The following table contains calculated values: the band gaps of 16 crystals of two elements, obtained with HSEsol in VASP. Before the present calculations, all structures were relaxed with r2SCAN+D3(BJ). The mean atomic mass is included for reference. It is derived from the formula, not from the calculations.

```
crystal	structure	band gap (eV)	mean atomic mass (u)
CuF2	Pbca	4.7	33.8
GaTe	C2/m	1.6	98.7
RuO4	C2/c	3.5	33.0
GaS	C2/m	2.6	50.9
SnO	Pmn2_1	2.0	67.4
WSe2	P6_3/mmc	1.5	113.9
VTe2	CdI2 type	0.0	102.0
NbSe2	P6_3/mmc	0.0	83.6
TaSe2	P6_3/mmc	0.0	113.0
V2O5	Pmmn	3.2	26.0
CdBr2	R-3m	3.9	90.7
Sb2S3	R-3m	0.7	67.9
GaSe	C2/m	2.0	74.3
V2O5	P2_1/m	2.8	26.0
MoTe2	P2_1/m	0.0	117.0
PCl5	P4/nmm	2.5	34.7
```

As the band gap increases, the mean atomic mass mostly decreases. An exception is CdBr2. Its band gap of 3.9 eV exceeds the 2.5 eV of PCl5, but its mean atomic mass, 90.7 u, is higher than that of PCl5, 34.7 u. Of the crystals in the table, 3 contain tellurium. Their mean band gap is 0.5 eV, and that of the others 2.3 eV.